### Table of maximum atomic spin moment, distance to the site's neighbours and change in volume per atom for point defects in crystals that contain gallium

For 7 point defects in crystals that contain gallium, the maximum atomic spin moment, distance to the site's neighbours and change in volume per atom were computed with HSE06 using the unnamed code, and the results are given in the table.

```
crystal,crystal structure,defect,max. spin moment of an atom (μB),mean distance to neighbours (Å),change in volume (%)
LaGaO3,R-3c,4.17% P,0.375,2.231,4.0
Ga2S3,P6_1,"Cd-doped, cell of 30 atoms",0.406,2.537,1.9
GaP,zinc blende,"Se-doped, cell of 32 atoms",0.316,2.595,1.7
GaN,wurtzite,"Pt-doped, cell of 36 atoms",1.248,2.097,1.5
GaCuSe2,I-42d,"Cr-doped, cell of 32 atoms",4.106,2.550,1.2
GaSb,zinc blende,6.25% Ta,1.277,2.733,0.9
AlGaPN,Pmn2_1,12.5% Mn,3.741,2.018,-0.4
```

No clear relation between the maximum atomic spin moment and the distance to the site's neighbours is apparent in this table.